Summary of calculated volume per atom and band gap in crystals that contain cadmium

For 6 crystals that contain cadmium, the table gives the volume per atom and band gap. These are calculated values, obtained with PBEsol in the unnamed plane-wave code.

| crystal | structure | volume per atom (Å³) | band gap (eV) |
|---|---|---|---|
| Ti3CdNi3Si2 | Amm2 | 13.59 | 0.0 |
| Cd3Te2Se | C2 | 28.46 | 0.0 |
| ZnCd2S3 | C2 | 22.70 | 1.3 |
| Al2GaCd3Bi3Te3 | Cm | 32.94 | 0.0 |
| CdCu2SiS4 | I-4 | 18.73 | 1.2 |
| Cd4CuPt | P4/mmm | 20.35 | 0.0 |

The volume per atom spans from 13.59 Å³ for Ti3CdNi3Si2 to 32.94 Å³ for Al2GaCd3Bi3Te3. The volume per atom and the band gap do not show any clear connection across these crystals. Band gaps from PBEsol are usually on the small side compared with measured values. One caution: calculations of this type do not show which of these crystals can be made, and some of them exist only on paper.